**Computed maximum gap near the Fermi level, defect formation energy and maximum shift of a host atom for point defects in crystals that contain oxygen**

Each row is one of 7 point defects in crystals that contain oxygen, and the columns give its maximum gap near the Fermi level, defect formation energy and maximum shift of a host atom as calculated with r2SCAN+D3(BJ) using VASP.

| crystal | crystal structure | defect | max. gap near the Fermi level (eV) | defect formation energy (eV) | max. shift of a host atom (Å) |
|---|---|---|---|---|---|
| BiC2O3 | C2/m | C vacancy, cell of 35 atoms | 2.131 | 0.63 | 1.0 |
| MgSnO2 | Pm | Mg-on-Sn antisite (site 1 of 3), cell of 24 atoms | 1.675 | -2.21 | 0.3 |
| Hg2SO4 | P2/c | Hg vacancy, cell of 27 atoms | 2.024 | 2.39 | 0.6 |
| Bi2SeO5 | Aem2 | Xe interstitial, cell of 33 atoms | 3.071 | 3.73 | 0.7 |
| CdH2O2 | P-3m1 | Cd vacancy, cell of 29 atoms | 2.259 | 6.26 | 0.6 |
| MgSn3O4 | I4mm | Mg-on-Sn antisite (site 2 of 2), cell of 32 atoms | 1.694 | -2.11 | 0.1 |
| As3H5O10 | P-1 | O vacancy (site 2 of 5), cell of 35 atoms | 4.319 | 2.85 | 1.0 |

There is a clear tendency in the table. Crystals whose maximum gap near the Fermi level is larger usually have a maximum shift of a host atom that is larger. One pair that goes against it is the Xe interstitial in Bi2SeO5 (maximum gap near the Fermi level 3.071 eV, maximum shift of a host atom 0.7 Å) and the C vacancy in BiC2O3 (maximum gap near the Fermi level 2.131 eV, maximum shift of a host atom 1.0 Å). The Xe interstitial in Bi2SeO5 has the larger maximum gap near the Fermi level, yet its maximum shift of a host atom is smaller.